Below are the mean nearest-neighbour distance, ionisation energy and band gap of 17 films with (11-20) faces that contain selenium, all calculated with PBEsol using VASP.

```
crystal	crystal structure	film	mean nearest-neighbour distance (Å)	ionisation energy (eV)	band gap (eV)
RbGdSe2(11-20)	R-3m	6.3 Å	2.93	4.01	0.9
TlBiTeSe(11-20)	R3m	6.5 Å	2.84	4.41	0.2
Pb5Te2Se2S(11-20)	R3m	6.6 Å	2.80	4.58	0.5
ScTlSe2(11-20)	R-3m	5.9 Å	2.73	4.44	0.6
CdSnTeSe(11-20)	R3m	8.5 Å	2.73	4.52	0.6
SnPbSeS(11-20)	P3m1	4.1 Å	2.68	4.88	1.4
ZnCd4Te4Se(11-20)	R3m	6.7 Å	2.67	5.32	1.5
MgCdSe2(11-20)	R-3m	3.9 Å	2.53	5.31	1.2
MgSe(11-20)	wurtzite	6.3 Å	2.52	6.14	2.8
ZnHgTeSe(11-20)	P3m1	12.9 Å	2.52	5.27	0.7
Cd2SeS(11-20)	P3m1	6.3 Å	2.51	5.95	1.9
Mg3HgSe2S2(11-20)	P3m1	4.1 Å	2.49	6.07	2.6
Zn3Te2Se(11-20)	P3m1	6.3 Å	2.49	5.35	1.6
ZnCdSe2(11-20)	R3m	8.3 Å	2.46	5.73	1.6
Mg4TeSeS2(11-20)	P3m1	4.2 Å	2.43	6.22	3.1
ZnBeCdSe3(11-20)	P3m1	4.0 Å	2.29	6.01	2.5
Sc2SeC(11-20)	R3m	5.6 Å	2.20	3.56	0.7
```

Crystals with a higher ionisation energy mostly have a larger band gap as well. Against this trend, Pb5Te2Se2S(11-20) has a band gap of 0.5 eV, which is smaller than the 0.9 eV of RbGdSe2(11-20), although its ionisation energy of 4.58 eV is higher than the 4.01 eV of RbGdSe2(11-20). I found a further exception in TlBiTeSe(11-20) and Sc2SeC(11-20). The ionisation energy of TlBiTeSe(11-20) is higher (4.41 eV versus 3.56 eV for Sc2SeC(11-20)), but its band gap is smaller than that of Sc2SeC(11-20) (0.2 eV versus 0.7 eV).